For 10 crystals that contain carbon, the Debye temperature, maximum zone-centre phonon frequency without LO shift and elastic constant C33 were computed with PBEsol using the unnamed plane-wave code, and the results are collected in the following table.

| crystal | structure | elastic Debye temperature (K) | max. phonon at Γ, no LO shift (cm⁻¹) | C33 (GPa) |
|---|---|---|---|---|
| TaNbCN | P-6m2 | 609.7 | 692.7 | 824.2 |
| Nb2Cr2CN | P4mm | 689.6 | 642.7 | 523.4 |
| TiNb2GeC4 | P3m1 | 411.4 | 637.5 | 180.2 |
| TiMoSiC | P6_3mc | 636.2 | 657.2 | 334.2 |
| Ta4NbC4 | I4/m | 538.3 | 725.6 | 660.7 |
| TaVWC2 | R3m | 513.6 | 689.0 | 492.9 |
| Ti3Mo3C2N4 | P-3m1 | 732.5 | 658.5 | 681.5 |
| Zr4Al2CN | P-3m1 | 535.5 | 587.2 | 234.8 |
| Nb4VC2N3 | P-6m2 | 728.3 | 681.0 | 795.6 |
| HfTaAlC | P-6m2 | 441.4 | 647.2 | 290.0 |

The maximum zone-centre phonon frequencies without LO shift roughly follow the elastic constants C33, with the higher maximum zone-centre phonon frequencies without LO shift found mostly among the crystals of higher elastic constant C33. This does not hold for Nb2Cr2CN compared with TiMoSiC. With a higher elastic constant C33, 523.4 GPa versus 334.2 GPa, Nb2Cr2CN nonetheless has a lower maximum zone-centre phonon frequency without LO shift, 642.7 cm⁻¹ versus 657.2 cm⁻¹. Ti3Mo3C2N4 and TaVWC2 likewise depart from the tendency. The elastic constant C33 of Ti3Mo3C2N4 is higher (681.5 GPa versus 492.9 GPa), but its maximum zone-centre phonon frequency without LO shift of 658.5 cm⁻¹ is lower than the 689.0 cm⁻¹ obtained for TaVWC2. For the subset of 4 crystals that contain tantalum, the average maximum zone-centre phonon frequency without LO shift amounts to 688.6 cm⁻¹, whereas the other crystals average 644.0 cm⁻¹. The lowest maximum zone-centre phonon frequency without LO shift was calculated for Zr4Al2CN, 587.2 cm⁻¹, whereas Ta4NbC4 reaches the highest maximum zone-centre phonon frequency without LO shift in the set, 725.6 cm⁻¹.